The table lists density of states near the Fermi level, work function and net spin moment per atom for 7 films that contain nickel, calculated with PBE in SIESTA. The geometries were taken from a previous relaxation with LDA.

```
crystal          crystal structure                     film  DOS within 0.2 eV of the Fermi level (states/eV per atom)  work function (eV)  net moment per atom (μB)
Ni2CuPt2Ir(001)                  –  12 Å, Ir at the surface                                                        1.4                 5.4                      0.24
CdNiO2(11-20)                 P3m1                    4.9 Å                                                        0.4                 4.1                      0.50
CoNi2CuPt2(001)                  –  12 Å, Co at the surface                                                        1.2                 5.2                      0.56
MnNiP(010)                    Pnma                    3.4 Å                                                        0.7                 4.3                      1.06
Fe3NiB2(110)                  Fmm2                    7.0 Å                                                        0.6                 4.3                      1.06
FeCoNiPt(110)                 P4mm                    5.5 Å                                                        1.1                 4.7                      1.49
Fe2CoNi(110)                P4/mmm                    6.8 Å                                                        1.1                 4.3                      1.86
```

Ni2CuPt2Ir(001) has the highest density of states near the Fermi level, at 1.4 states/eV per atom. CdNiO2(11-20) has the lowest, at 0.4 states/eV per atom. A higher density of states near the Fermi level mostly goes with a larger work function in this table. The 3 crystals that contain platinum have a mean density of states near the Fermi level of 1.2 states/eV per atom. For the others the mean is 0.7 states/eV per atom.